Computed lattice parameter a and c-axis product of resistivity and mean free path of crystals of space group I4mm that contain nitrogen

The table lists 8 crystals of space group I4mm that contain nitrogen together with their lattice parameter a and c-axis product of resistivity and mean free path. All values were calculated with r2SCAN in VASP.

| crystal | a (Å) | c-axis product of resistivity and mean free path (×10⁻¹⁶ Ω m²) |
|---|---|---|
| ZrHfTiN3 | 3.157 | 18.0 |
| Ti2VCN2 | 2.983 | 20.0 |
| Zr2NbCN2 | 3.229 | 23.7 |
| Ti2MoCN2 | 3.029 | 36.2 |
| NbMo2CN2 | 3.027 | 49.8 |
| HfTiSnN3 | 3.150 | 72.6 |
| HfTiNbN3 | 3.106 | 87.9 |
| HfTaNbN3 | 3.133 | 217.0 |

For the lattice parameter a, the two ends of the range are Zr2NbCN2 and Ti2VCN2. Zr2NbCN2 sits at the top with 3.229 Å, and Ti2VCN2 sits at the bottom with 2.983 Å. Put the c-axis product of resistivity and mean free path column next to the lattice parameter a column and no pattern appears. In this set there is no clear link between them. It helps to look at a subset. Among the crystals, 4 contain carbon. Their mean lattice parameter a is 3.067 Å, against 3.136 Å for the remaining ones.